**A table of minimum direct gap and mean nearest-neighbour distance for crystals that contain tin**

The table below collects the minimum direct gap and mean nearest-neighbour distance for 11 crystals that contain tin, computed with LDA in SIESTA 5.4.2. Mean atomic mass is different: there is no calculation behind it, just the chemical formula.

| crystal | minimum direct gap (eV) | mean atomic mass (u) | mean nearest-neighbour distance (Å) |
|---|---|---|---|
| CdSnSe2 (R3m) | 1.183 | 97.27 | 2.68 |
| Sn3Se5S (P31m) | 0.471 | 87.01 | 2.67 |
| SnPbO3 (P4mm) | 1.860 | 74.78 | 2.13 |
| SnPbO3 (Amm2) | 2.007 | 74.78 | 2.10 |
| CdSnO2 (P4/nmm) | 1.120 | 65.78 | 2.22 |
| HfSn3O6 (P4/mmm) | 1.779 | 63.06 | 2.19 |
| Cu2ZnSnS4 (Pmn2_1) | 0.155 | 54.93 | 2.28 |
| SnF2 (fluorite) | 3.135 | 52.24 | 2.47 |
| Ti2SnPbO6 (P4/mmm) | 1.187 | 51.76 | 2.10 |
| SnO2 (Pbcn) | 1.016 | 50.24 | 2.04 |
| MgGe2SnN4 (Cm) | 1.417 | 43.04 | 1.91 |

- On the whole, mean atomic mass and mean nearest-neighbour distance go up together, in the sense that crystals whose mean atomic mass is higher mostly have a larger mean nearest-neighbour distance.
- Not every pair fits. With 74.78 u, SnPbO3 (Amm2) has a higher mean atomic mass than SnF2 (52.24 u), and still its mean nearest-neighbour distance of 2.10 Å is smaller than that of SnF2, 2.47 Å.
- Nothing in the table has a mean nearest-neighbour distance above that of CdSnSe2, 2.68 Å, or below that of MgGe2SnN4, 1.91 Å.

Calculations like these do not tell us whether every one of these crystals can actually be made, and some exist only on paper.